### Results for point defects in crystals that contain cadmium: outward shift of the neighbours and defect formation energy

Values of outward shift of the neighbours and defect formation energy were calculated for 8 point defects in crystals that contain cadmium using PET-OMat-S in UPET and are tabulated here.

```
crystal     crystal structure                                                      defect  mean outward shift of neighbours (Å)  defect formation energy (eV)
Zn5CdSe2S4               P3m1           Se-on-Zn antisite (site 5 of 5), cell of 36 atoms                                 0.182                          3.35
ZnCdO2                    R3m                                Cd vacancy, cell of 27 atoms                                 0.089                          4.57
MgIn4CdSe8              F-43m                         Mg-on-In antisite, cell of 28 atoms                                -0.037                         -0.88
Zn5CdSe3S3               P3m1  S-on-Se antisite (next to 3 Cd and 1 Zn), cell of 36 atoms                                -0.090                         -0.28
MgCdS2                   P3m1         S vacancy (next to 3 Cd and 1 Mg), cell of 35 atoms                                -0.090                          2.63
CdZnS2                   P3m1         S vacancy (next to 1 Cd and 3 Zn), cell of 31 atoms                                -0.148                          3.15
MgZn2CdS4                Amm2         S vacancy (next to 2 Mg and 2 Zn), cell of 31 atoms                                -0.206                          4.02
Mg4CdS5                   R3m                   S vacancy (site 4 of 5), cell of 29 atoms                                -0.239                          3.60
```

Of the crystals in the table, the Se-on-Zn antisite in Zn5CdSe2S4 has the largest outward shift of the neighbours, at 0.182 Å, and the S vacancy in Mg4CdS5 has the smallest outward shift of the neighbours, at -0.239 Å. The data give no clear connection between defect formation energy and outward shift of the neighbours. Splitting the table, the 4 crystals that contain magnesium give a mean outward shift of the neighbours of -0.143 Å and the others a mean of 0.008 Å. The defects are neutral, and their energies are for atoms exchanged with the pure elements.